All effective hole mass and volume per atom values for the 17 crystals of three elements below were calculated in VASP 6.6.1 at the r2SCAN level.

| crystal | hole mass (mₑ) | volume per atom (Å³) |
|---|---|---|
| ZnGeO3 (R-3) | 2.121 | 9.91 |
| ScNbO4 (I4_1/a) | 1.848 | 10.97 |
| MgCdO2 (Pmmn) | 1.287 | 11.31 |
| B2TeC (I-42d) | 0.372 | 11.53 |
| AlIn3N4 (C2/m) | 0.844 | 11.64 |
| Y3Sc4N7 (C2/m) | 0.365 | 12.85 |
| SiPb2O4 (I4/mmm) | 0.817 | 13.00 |
| Na2SeO4 (Cmcm) | 3.221 | 13.64 |
| Lu2SO2 (P-3m1) | 0.915 | 15.49 |
| Rb3SiH7 (P4/mbm) | 1.108 | 15.84 |
| RbHO (Cmcm) | 2.012 | 16.80 |
| ScAuS2 (R-3m) | 0.421 | 22.80 |
| MgCd3S4 (Amm2) | 0.488 | 24.71 |
| MgCd4S5 (I-4) | 0.442 | 24.87 |
| KLi3Br4 (Pm-3m) | 1.034 | 25.67 |
| CsAu3O2 (P-3m1) | 0.589 | 26.09 |
| BiSeCl (Pnma) | 1.521 | 29.38 |

- Of all the crystals in the table, BiSeCl shows the largest volume per atom (29.38 Å³) and ZnGeO3 the smallest (9.91 Å³).
- Across these entries, the effective hole mass does not follow the volume per atom in any recognizable way.
- For the 4 crystals that contain sulfur, the mean volume per atom comes to 21.97 Å³, and for the others to 16.05 Å³.